### Overview of the density of states near the Fermi level and substitution energy of selenium-doped crystals

The table below lists the density of states near the Fermi level and substitution energy of 6 selenium-doped crystals, which I calculated with PBEsol in VASP 6.6.1.

```
crystal    crystal structure                      defect  DOS within 0.4 eV of the Fermi level (states/eV per atom)  substitution energy (eV)
In7Sb2As5               C2/m  Se-doped, cell of 28 atoms                                                       0.47                      -1.2
SnPbPCl                  R3m  Se-doped, cell of 28 atoms                                                       0.15                      -0.5
In3SbTe2                Immm  Se-doped, cell of 30 atoms                                                       0.31                      -0.3
BaPd2P2                 Fmmm  Se-doped, cell of 30 atoms                                                       0.37                      -0.1
Ta2W2CN3                P3m1  Se-doped, cell of 32 atoms                                                       0.28                       4.8
NbO                    Pm-3m  Se-doped, cell of 24 atoms                                                       0.43                       6.2
```

The substitution energy and the density of states near the Fermi level do not appear to be related in any clear way here. The density of states near the Fermi level ranges from 0.15 states/eV per atom for Se-doped SnPbPCl to 0.47 states/eV per atom for Se-doped In7Sb2As5.

I treat all defects as neutral, and the reference for exchanged atoms is the pure elements.